Table: ionisation energy, electron affinity and band gap for films with (11-20) faces

We calculate ionisation energy, electron affinity and band gap for 8 films with (11-20) faces with PBEsol, using GPAW 26.7.0, and list them below. A prior relaxation with PBE supplies the structures used here.

| crystal | crystal structure | film | ionisation energy (eV) | electron affinity (eV) | band gap (eV) |
|---|---|---|---|---|---|
| GeSn2Te2Se(11-20) | P3m1 | 4.3 Å | 4.750 | 3.8 | 0.994 |
| AlN(11-20) | – | 11 Å, Al at the surface | 5.837 | 2.9 | 2.945 |
| Ga3Sb2As(11-20) | P3m1 | 8.6 Å | 4.598 | 3.9 | 0.727 |
| AlGaCu2O4(11-20) | P-3m1 | 7.4 Å | 4.775 | 3.9 | 0.860 |
| InGaZnO4(11-20) | R3m | 8.4 Å | 6.204 | 5.0 | 1.230 |
| CsRbICl(11-20) | R3m | 5.1 Å | 5.353 | 1.5 | 3.818 |
| Hg(11-20) | P6/mmm | 5.6 Å | 4.326 | 3.8 | 0.566 |
| MgZnO2(11-20) | P3m1 | 8.2 Å | 5.838 | 3.8 | 2.001 |

Of all entries, Hg(11-20) shows the smallest band gap, 0.566 eV, and CsRbICl(11-20) the largest band gap, 3.818 eV. A higher ionisation energy mostly goes with a larger band gap. Not every pair follows the rule. The ionisation energy of InGaZnO4(11-20) is higher than that of CsRbICl(11-20), 6.204 eV against 5.353 eV, yet its band gap, 1.230 eV, is smaller than that of CsRbICl(11-20), 3.818 eV. Crystals that contain gallium (3 in the table) average 0.939 eV in band gap, against 2.065 eV for the others.